Overview of density and volume per atom in crystals of space group P4/mmm

This table collects calculated density and volume per atom for 10 crystals of space group P4/mmm, obtained with PBE in VASP. The column for mean atomic mass is derived from the formula alone.

```
crystal	density (g/cm³)	volume per atom (Å³)	mean atomic mass (u)
Ba2NbFeO6	6.238	13.827	52
TiWN2	10.848	9.940	65
Fe2Ni9Pt	10.068	11.476	70
Rb4SeS	2.962	42.310	75
Cs2SnPbCl6	3.642	36.676	80
Ba3ZnP2S	3.976	34.089	82
Ti2MnIr	10.147	14.028	86
MnHgPb2O4	8.367	18.208	92
SnPb3TeS3	6.981	28.668	121
KTlI2	5.143	40.142	124
```

As a tendency, density and volume per atom move in opposite directions across these crystals. Compare MnHgPb2O4 and Ba2NbFeO6: the density is 8.367 g/cm³ for MnHgPb2O4 and 6.238 g/cm³ for Ba2NbFeO6, yet the volume per atom of MnHgPb2O4, 18.208 Å³, is larger than that of Ba2NbFeO6, 13.827 Å³. MnHgPb2O4 has heavier atoms on average than Ba2NbFeO6, with 92 u against 52 u. That is why it is denser despite its larger volume per atom, since density is mean atomic mass over volume per atom. The results say nothing about whether all of these crystals can be made, and some of them exist only on paper.